## Survey of point defects in crystals that contain selenium with respect to maximum gap near the Fermi level and defect formation energy

The table below lists the maximum gap near the Fermi level and defect formation energy of 10 point defects in crystals that contain selenium, calculated with PBE+D3(BJ) in GPAW.

```
crystal	crystal structure	defect	max. gap near the Fermi level (eV)	defect formation energy (eV)
WSeS	P3m1	S-on-Se antisite (site 4 of 4), cell of 36 atoms	0.64	-0.653
Bi2Sb2Te3Se3	R3m	O interstitial, cell of 31 atoms	0.28	-0.637
GaInSeS	P-3m1	In-on-Ga antisite, cell of 32 atoms	0.67	0.085
Mo4Te2Se3S3	Pm	Te-on-Se antisite (site 3 of 3), cell of 24 atoms	0.50	0.640
W4TeSe7	Pm	Te-on-Se antisite (site 7 of 7), cell of 24 atoms	0.69	0.824
Sn2SeS3	P-3m1	Se-on-Sn antisite (next to 4 S and 2 Se), cell of 36 atoms	1.04	1.930
Ga4Se3S	P3m1	Cu interstitial, cell of 33 atoms	0.72	1.988
Ga2In2Se3S	P3m1	Se vacancy (site 1 of 3), +1% biaxial strain in the (0001) plane, cell of 31 atoms	0.49	2.034
MnBi2Te2Se2	R-3m	Mn-on-Te antisite, cell of 28 atoms	0.25	2.186
TiSn2Se3S3	P3m1	Sn vacancy (site 1 of 2), cell of 35 atoms	0.31	3.018
```

Of the crystals in the table, the Se-on-Sn antisite in Sn2SeS3 has the largest maximum gap near the Fermi level at 1.04 eV, and the Mn-on-Te antisite in MnBi2Te2Se2 the smallest at 0.25 eV. No clear relation between the defect formation energy and the maximum gap near the Fermi level can be seen in this table. Dividing the table into the 7 crystals that contain sulfur and the remainder gives mean maximum gaps near the Fermi level of 0.62 eV and 0.41 eV, respectively.

Only neutral defects are considered, and the energies refer to exchange of atoms with the pure elements.